Table of gap between filled and empty levels and maximum atomic spin moment for point defects in crystals that contain tantalum

The gap between filled and empty levels and maximum atomic spin moment given here for 8 point defects in crystals that contain tantalum are calculated values (WC, SIESTA 5.4.2). Prior to these calculations, the crystal structures were relaxed with r2SCAN.

<table>
<tr><th>crystal</th><th>crystal structure</th><th>defect</th><th>gap between filled and empty levels (eV)</th><th>max. spin moment of an atom (μB)</th></tr>
<tr><td>Cs3TaO8</td><td>I-42m</td><td>N-doped, cell of 24 atoms</td><td>1.37</td><td>0.650</td></tr>
<tr><td>Ta2O5</td><td>Cmmm</td><td>Cr-doped, cell of 28 atoms</td><td>0.96</td><td>0.990</td></tr>
<tr><td>ScTaO4</td><td>P2_1</td><td>6.25% N</td><td>0.81</td><td>0.651</td></tr>
<tr><td>YTaO4</td><td>C2/c</td><td>Ba-doped, cell of 24 atoms</td><td>0.10</td><td>0.418</td></tr>
<tr><td>TaNbV2O10</td><td>Pm</td><td>5% N</td><td>0.04</td><td>0.601</td></tr>
<tr><td>YScTa2O8</td><td>P2</td><td>12.5% F</td><td>0.00</td><td>0.279</td></tr>
<tr><td>K2TaNbO6</td><td>Amm2</td><td>O vacancy (site 3 of 5), cell of 29 atoms</td><td>0.00</td><td>0.000</td></tr>
<tr><td>Sc2TaNbO8</td><td>P2</td><td>Cd-doped, cell of 24 atoms</td><td>0.00</td><td>0.139</td></tr>
</table>

The maximum atomic spin moment tends to increase with the gap between filled and empty levels: crystals whose gap between filled and empty levels is larger mostly have a larger maximum atomic spin moment. Although the gap between filled and empty levels of N-doped Cs3TaO8 (1.37 eV) is larger than that of Cr-doped Ta2O5 (0.96 eV), the maximum atomic spin moment of N-doped Cs3TaO8 (0.650 μB) is smaller than that of Cr-doped Ta2O5 (0.990 μB). The mean gap between filled and empty levels is 0.01 eV over the 3 entries that contain niobium and 0.65 eV over all other entries.